**Crystals of four elements, calculated elastic constant C11 and Young's modulus**

For 11 crystals of four elements, elastic constant C11 and Young's modulus were calculated with MACE-MPA-0 using MACE and are tabulated below.

| crystal | structure | C11 (GPa) | Young's modulus (GPa) |
|---|---|---|---|
| VW4Si9Ge | I4mm | 457 | 423.23 |
| HfSi2SnO8 | I-4m2 | 361 | 237.64 |
| Al4NiPtRu2 | P4/mmm | 319 | 248.64 |
| LaHf2AgO6 | P4/mmm | 310 | 199.64 |
| Co3Ni4Pd8Pt | R3m | 296 | 185.49 |
| Sr2TiPbO6 | Fm-3m | 253 | 177.41 |
| Sr3NbGaO7 | I4mm | 232 | 130.90 |
| Fe2NiMo2Si4 | P3m1 | 212 | 105.73 |
| MgGa4CdO8 | F-43m | 201 | 164.42 |
| Ta4PtSnC4 | P3m1 | 157 | 31.88 |
| Sc2Ga4FeGe2 | I4/mmm | 149 | 111.07 |

The Young's modulus is highest for VW4Si9Ge (423.23 GPa) and lowest for Ta4PtSnC4 (31.88 GPa). On the whole, the elastic constant C11 is higher where the Young's modulus is higher. The trend does not hold for Al4NiPtRu2 and HfSi2SnO8. Al4NiPtRu2 has the higher Young's modulus, 248.64 GPa against 237.64 GPa, but its elastic constant C11 is lower, 319 GPa against 361 GPa.